## Point defects in crystals that contain aluminium: calculated maximum shift of a host atom, outward shift of the neighbours and defect formation energy

This section collects the maximum shift of a host atom, outward shift of the neighbours and defect formation energy of 16 point defects in crystals that contain aluminium. Every value was obtained from SevenNet-l3i5 calculations carried out in SevenNet.

```
crystal      crystal structure                                                 defect  max. shift of a host atom (Å)  mean outward shift of neighbours (Å)  defect formation energy (eV)
Al3GaSb4                 P-43m                    Sb-on-Al antisite, cell of 32 atoms                          0.197                                 0.196                         1.365
Ti2AlCu                   Pmmm                    Ti-on-Cu antisite, cell of 32 atoms                          0.142                                 0.047                         0.079
La3Al11                   Immm            Al vacancy (12-fold site), cell of 27 atoms                          0.062                                 0.019                         0.294
Ga3AlAs4                    Cm                    Ga-on-Al antisite, cell of 32 atoms                          0.009                                 0.008                         0.335
AlF3                      Cmcm             Al vacancy (site 2 of 2), cell of 23 atoms                          0.217                                 0.000                         2.934
EuAl9Co2                P6/mmm                           Co vacancy, cell of 23 atoms                          0.128                                -0.008                         2.088
AlCu3                   P2_1/m  Cu vacancy (next to 1 Al and 11 Cu), cell of 31 atoms                          0.059                                -0.023                         1.070
VAlFe2                 Heusler                    Fe-on-Al antisite, cell of 32 atoms                          0.025                                -0.025                         1.098
TiTaAl4                   Amm2             Al vacancy (site 3 of 4), cell of 35 atoms                          0.089                                -0.030                         2.197
Sc2AlN3                  P-3m1                    Al-on-Sc antisite, cell of 24 atoms                          0.082                                -0.068                         2.009
AlBN2                     P3m1                     N-on-Al antisite, cell of 36 atoms                          0.219                                -0.077                         6.978
AlGaO3                     R32              O vacancy (site 2 of 2), cell of 39 atoms                          0.369                                -0.094                         5.123
Sc3Al2InSb6               P4mm                    Al-on-In antisite, cell of 48 atoms                          0.202                                -0.177                        -0.136
AlGa3P4                  P-4m2                           Al vacancy, cell of 31 atoms                          0.199                                -0.198                         3.649
Al2InP3                   Pmm2             Al vacancy (site 3 of 3), cell of 23 atoms                          0.348                                -0.232                         4.141
Al2Ga3As5                  R3m             Al vacancy (site 2 of 2), cell of 39 atoms                          0.286                                -0.257                         2.473
```

The two ends of the range in defect formation energy are marked by the N-on-Al antisite in AlBN2, with 6.978 eV, and by the Al-on-In antisite in Sc3Al2InSb6, with -0.136 eV. On the whole, the defect formation energy follows the maximum shift of a host atom, with crystals of larger maximum shift of a host atom mostly showing a higher defect formation energy. Comparing the Al-on-In antisite in Sc3Al2InSb6 with the Al-on-Sc antisite in Sc2AlN3 shows a departure from the tendency: the Al-on-In antisite in Sc3Al2InSb6 has the larger maximum shift of a host atom (0.202 Å versus 0.082 Å) but the lower defect formation energy (-0.136 eV versus 2.009 eV). For the Al-on-In antisite in Sc3Al2InSb6 and the Al vacancy in AlGa3P4, the maximum shift of a host atom takes almost the same value (0.202 Å and 0.199 Å), whereas the defect formation energy clearly does not (-0.136 eV and 3.649 eV). Only neutral defects are treated, and their energies are taken relative to the pure elements with which atoms are exchanged.